## Computed densities of states near the Fermi level of crystals of four elements

The following table gives calculated densities of states near the Fermi level for 9 crystals of four elements. The calculations used vdW-DF-cx as implemented in SIESTA 5.4.2. Before these calculations, the structures had been relaxed using PBEsol. Unlike the other columns, the mean atomic mass derives from the formula rather than from the calculations.

```
crystal	structure	mean atomic mass (u)	DOS within 0.2 eV of the Fermi level (states/eV per atom)
Sr2HfNbO6	P4/mmm	54	0.225
ZrVWC2	R3m	70	0.329
TiMo2CN2	P-3m1	47	0.482
TiTaNbN3	Amm2	61	0.488
AlNiCuMo	P4mm	61	0.511
FeRuBi2O6	R3	67	0.613
Zr2TiMoN4	P3m1	48	0.678
FeNiPdPt	P4/mmm	104	0.900
MnFeCoNi	Pmm2	57	1.220
```

The density of states near the Fermi level is highest for MnFeCoNi, with 1.220 states/eV per atom, and lowest for Sr2HfNbO6, with 0.225 states/eV per atom. Knowing the mean atomic mass of one of these crystals gives little indication of its density of states near the Fermi level.